### Films that contain sulfur: ionisation energy, electron affinity and net spin moment per atom

This table summarises the ionisation energy, electron affinity and net spin moment per atom of 10 films that contain sulfur. The values are not measured but were calculated with PBE in VASP.

```
crystal        crystal structure   film  ionisation energy (eV)  electron affinity (eV)  net moment per atom (μB)
LiDyS2(11-20)               R-3m  3.9 Å                     5.0                     4.9                       1.2
GdAgS2(11-20)                R3m  6.6 Å                     4.6                     3.8                       1.8
Mn2TeS(11-20)                R3m  4.2 Å                     4.5                     4.4                       2.5
LiMnS2(11-20)               R-3m  7.0 Å                     4.8                     4.7                       1.0
MnZnSO(11-20)               P3m1  5.5 Å                     4.6                     3.9                       1.2
MnCdS2(100)               Pmn2_1  8.2 Å                     5.0                     4.2                       1.2
CrS2(110)                  I-42d  5.4 Å                     5.7                     5.7                       0.7
CrAgS2(11-20)                R3m  7.1 Å                     4.9                     4.8                       0.8
CrAuS2(11-20)               R-3m  7.1 Å                     5.2                     4.9                       0.8
YFeAsS(100)               P4/nmm  4.4 Å                     5.1                     5.0                       0.5
```

Within this set, the largest net spin moment per atom belongs to Mn2TeS(11-20) (2.5 μB), while the smallest net spin moment per atom is found for YFeAsS(100) (0.5 μB). In general, the net spin moment per atom decreases as the electron affinity increases, although the correspondence is not strict. LiDyS2(11-20) departs from this tendency. Its electron affinity is larger than that of LiMnS2(11-20) (4.9 eV against 4.7 eV), yet its net spin moment per atom is larger (1.2 μB against 1.0 μB). Separating out the 3 crystals that contain chromium gives a mean net spin moment per atom of 0.8 μB for this group and 1.3 μB for the others.